We calculated the mean nearest-neighbour distance, formation energy and density of 9 crystals that contain cobalt with SevenNet-l3i5, running SevenNet, and the values are set out in the table below.

<table>
<tr><th>crystal</th><th>structure</th><th>mean nearest-neighbour distance (Å)</th><th>formation energy (eV/atom)</th><th>density (g/cm³)</th></tr>
<tr><td>Cr3FeCoMoB4</td><td>Pm</td><td>2.0374</td><td>−0.4234</td><td>7.32</td></tr>
<tr><td>Co2NiSi6</td><td>I4/mmm</td><td>2.3110</td><td>−0.4720</td><td>4.93</td></tr>
<tr><td>FeCo3Si4</td><td>R3</td><td>2.3127</td><td>−0.6050</td><td>6.56</td></tr>
<tr><td>Co3IrSi3Ge</td><td>R3</td><td>2.3390</td><td>−0.5194</td><td>9.10</td></tr>
<tr><td>Al6CoNiCu4</td><td>P2/m</td><td>2.4659</td><td>−0.2900</td><td>5.56</td></tr>
<tr><td>CoPd</td><td>P-3m1</td><td>2.5224</td><td>0.0325</td><td>10.27</td></tr>
<tr><td>Al8Co3Ru5</td><td>Pmmm</td><td>2.5492</td><td>−0.6693</td><td>7.19</td></tr>
<tr><td>TaCo2Rh</td><td>P4/mmm</td><td>2.6192</td><td>−0.3355</td><td>12.74</td></tr>
<tr><td>HfCoPt6</td><td>P4/mmm</td><td>2.7795</td><td>−0.5887</td><td>18.69</td></tr>
</table>

The values of the density spanned the range between Co2NiSi6, with 4.93 g/cm³, and HfCoPt6, with 18.69 g/cm³. As a tendency, the mean nearest-neighbour distance increased along with the density across the table. This did not hold for Cr3FeCoMoB4 and Al6CoNiCu4. The density of Cr3FeCoMoB4 was higher (7.32 g/cm³ against 5.56 g/cm³), while its mean nearest-neighbour distance was smaller (2.0374 Å against 2.4659 Å). With a density of 7.32 g/cm³ for Cr3FeCoMoB4 and 7.19 g/cm³ for Al8Co3Ru5, the two were almost equal in this respect, yet their mean nearest-neighbour distance differed clearly, at 2.0374 Å against 2.5492 Å.